The table below lists density and lattice parameter a for 9 crystals of the Cu3Au type. These are calculated values, obtained with PBE using VASP. One thing to be aware of is that PBE tends to overestimate volumes slightly, and so to underestimate densities slightly.

<table>
<tr><th>crystal</th><th>density (g/cm³)</th><th>a (Å)</th></tr>
<tr><td>Mg3Te</td><td>3.4</td><td>4.62</td></tr>
<tr><td>Ba3Zn</td><td>4.2</td><td>5.73</td></tr>
<tr><td>Ga3S</td><td>5.0</td><td>4.32</td></tr>
<tr><td>In3Se</td><td>6.4</td><td>4.80</td></tr>
<tr><td>NiSe3</td><td>6.6</td><td>4.20</td></tr>
<tr><td>CdGe3</td><td>6.7</td><td>4.35</td></tr>
<tr><td>PtTe3</td><td>9.7</td><td>4.62</td></tr>
<tr><td>Pb3F</td><td>10.1</td><td>4.72</td></tr>
<tr><td>YHf3</td><td>10.7</td><td>4.59</td></tr>
</table>

Looking at the lattice parameter a, the range runs from 4.20 Å for NiSe3 up to 5.73 Å for Ba3Zn. Comparing the lattice parameter a with the density across the table, no obvious trend shows up.